We calculate the minimum direct gap and effective hole mass of 12 crystals that contain germanium with TPSS, using VASP, and collect the values in the table below. Before these calculations, we relax all crystal structures with PBEsol. We take the mean atomic mass from the formula, not from the calculations.

```
crystal           minimum direct gap (eV)  mean atomic mass (u)  hole mass (mₑ)
Ge4SnTe5 (Cm)                        0.33                104.72           0.055
Si3Ge (P3m1)                         0.80                 39.22           0.211
Si6Ge (R3m)                          1.47                 34.45           0.223
Ge3SnS4 (Cm)                         0.94                 58.10           0.241
GeTeO4 (Cmmm)                        1.70                 44.04           0.552
Si2GeSnO8 (Cmm2)                     2.61                 31.29           1.370
Si2GeSnO8 (Pm)                       2.50                 31.29           1.383
GeSO3 (P2_1/m)                       3.39                 30.54           1.549
Ti2GeSnO8 (Cmm2)                     1.76                 34.59           1.620
Zr2GeSnO8 (Cmm2)                     2.70                 41.81           1.844
Mg2SiGeO6 (Cm)                       3.59                 24.53           2.774
Mg2GeH2O5 (Imm2)                     4.22                 20.33           5.927
```

Crystals with a larger minimum direct gap mostly have a larger effective hole mass as well. Counter to this tendency, the effective hole mass of Si2GeSnO8 (Cmm2) (1.370 mₑ) is smaller than that of Ti2GeSnO8 (1.620 mₑ), even though the minimum direct gap of Si2GeSnO8 (Cmm2) is larger (2.61 eV vs 1.76 eV).

Averaged over the 8 crystals that contain oxygen, the effective hole mass is 2.127 mₑ, compared with 0.182 mₑ for the rest. Mg2GeH2O5 has the largest effective hole mass in the table, at 5.927 mₑ, and Ge4SnTe5 the smallest, at 0.055 mₑ.